# Crystals with the Heusler structure: shear modulus and lattice parameter a

The rows hold 8 crystals with the Heusler structure. Their shear modulus and lattice parameter a are calculated values, obtained with PET-OMAD-S in UPET.

```
crystal  shear modulus (GPa)  a (Å)
Cs2BrCl                 8.85   8.31
Y2ZnHg                 28.80   7.20
KLi2Sb                 14.89   7.11
Li2AgSn                18.83   6.40
ZrNi2Sn                47.57   6.23
HfNi2Sn                51.61   6.20
TiTaRu2                76.67   6.19
TiNi2Sn                39.71   6.04
```

Sort the rows by lattice parameter a, and the shear modulus mostly falls. HfNi2Sn and TiNi2Sn go against this. HfNi2Sn has the larger lattice parameter a (6.20 Å against 6.04 Å) but the higher shear modulus (51.61 GPa against 39.71 GPa). ZrNi2Sn and TiTaRu2 match in lattice parameter a (6.23 Å, 6.19 Å) but not in shear modulus (47.57 GPa, 76.67 GPa).